### Computed formation energy, volume per atom and density for a set of crystals that contain niobium

The table below summarises the formation energy, volume per atom and density of 11 crystals that contain niobium. All values were obtained from LDA calculations performed in VASP.

\begin{tabular}{lrrr}
\hline
crystal & formation energy (eV/atom) & volume per atom (Å³) & density (g/cm³) \\
\hline
NbV2B3 (I4/mmm) & -0.4324 & 10.268 & 6.1 \\
HfNb3N4 (P-6m2) & -1.6249 & 10.629 & 10.0 \\
NbSi7C8 (P3m1) & -0.1492 & 10.642 & 3.8 \\
Hf2Nb2C3N (R3m) & -1.1123 & 11.229 & 11.0 \\
MgNbO3 (cubic perovskite) & -2.4325 & 12.489 & 4.4 \\
ZrNbGe2O6 (P4/mmm) & -2.2266 & 12.885 & 5.5 \\
NbAl5Rh4 (P4/mmm) & -0.9429 & 13.553 & 7.8 \\
TiNb2Al9 (C2/m) & -0.4330 & 15.319 & 4.3 \\
NbAs2 (I4/mmm) & -0.4702 & 16.103 & 8.3 \\
Ta3Nb3W2 (Pmmm) & -0.0303 & 16.696 & 14.8 \\
NbReWSnS8 (Pmm2) & -0.6394 & 18.415 & 6.3 \\
\hline
\end{tabular}

Comparison of the density with the volume per atom reveals no consistent trend across these crystals. Density is obtained as the mean atomic mass over the volume per atom. Expressing these in u and Å³ respectively, a factor of 1.6605 converts the quotient to g/cm³. Ta3Nb3W2 shows the highest density of the set (14.8 g/cm³). At the other end lies NbSi7C8, with 3.8 g/cm³.